This table covers 9 phosphorus-doped crystals that contain arsenic. Their substitution energy and gap between filled and empty levels were calculated with r2SCAN using the unnamed plane-wave code.

| crystal | crystal structure | defect | substitution energy (eV) | gap between filled and empty levels (eV) |
|---|---|---|---|---|
| AlAs | wurtzite | P-doped, cell of 48 atoms | -0.2 | 2.13 |
| ZnSnAs2 | I-42d | P-doped, cell of 32 atoms | 0.0 | 0.38 |
| LuAsO4 | I4_1/amd | P-doped, cell of 48 atoms | -4.0 | 4.76 |
| Ga6In2Sb3As5 | P3m1 | P-doped, cell of 48 atoms | 0.1 | 0.00 |
| GaAs | zinc blende | P-doped, cell of 32 atoms | 2.9 | 0.27 |
| Al2In2Sb3As | Pm | P-doped, cell of 32 atoms | 0.1 | 0.51 |
| MgGeAs2 | I-42d | P-doped, cell of 32 atoms | 1.4 | 0.00 |
| LiAsSe2 | C2/m | P-doped, cell of 32 atoms | 0.2 | 0.48 |
| Sr2As | I4/mmm | P-doped, cell of 30 atoms | 0.3 | 0.00 |

A larger gap between filled and empty levels goes, on the whole, with a lower substitution energy. Compared with P-doped Ga6In2Sb3As5, P-doped GaAs has a larger gap between filled and empty levels, 0.27 eV against 0.00 eV. Even so, its substitution energy of 2.9 eV is higher than that of P-doped Ga6In2Sb3As5, 0.1 eV.